Mean nearest-neighbour distance and Debye temperature of crystals of four elements

The table below lists the mean nearest-neighbour distance and Debye temperature of 11 crystals of four elements, all calculated with MACE-MPA-0+D3(BJ) in MACE.

| crystal | structure | mean nearest-neighbour distance (Å) | elastic Debye temperature (K) |
|---|---|---|---|
| CsRbSnBr6 | F-43m | 2.90 | 127 |
| MgCd2Te2Se | Cm | 2.67 | 166 |
| Zn3Cd3Se5S | P3m1 | 2.49 | 205 |
| BaSrBi4O12 | P2/m | 2.20 | 261 |
| ZrSiN2O | Cc | 1.73 | 439 |
| Ba2ZrSnO6 | P4/mmm | 2.26 | 490 |
| TiVP4O14 | P1 | 1.57 | 491 |
| Ba3Zr2SnO9 | P4/mmm | 2.27 | 496 |
| LaAl2GaO6 | R3 | 1.96 | 593 |
| Mg2SiSnO6 | R3 | 1.89 | 675 |
| Si2GeSnO8 | Immm | 1.83 | 795 |

No crystal here goes above the Debye temperature of Si2GeSnO8, which is 795 K, or below that of CsRbSnBr6, which is 127 K. On the whole, crystals with a larger mean nearest-neighbour distance have a lower Debye temperature, though not every pair follows this. Ba3Zr2SnO9 goes against this: its mean nearest-neighbour distance is larger than that of ZrSiN2O (2.27 Å against 1.73 Å), yet its Debye temperature is higher (496 K against 439 K).

Not all of these crystals are known to be makeable. Calculations like these cannot show that, and some of the crystals exist only on paper.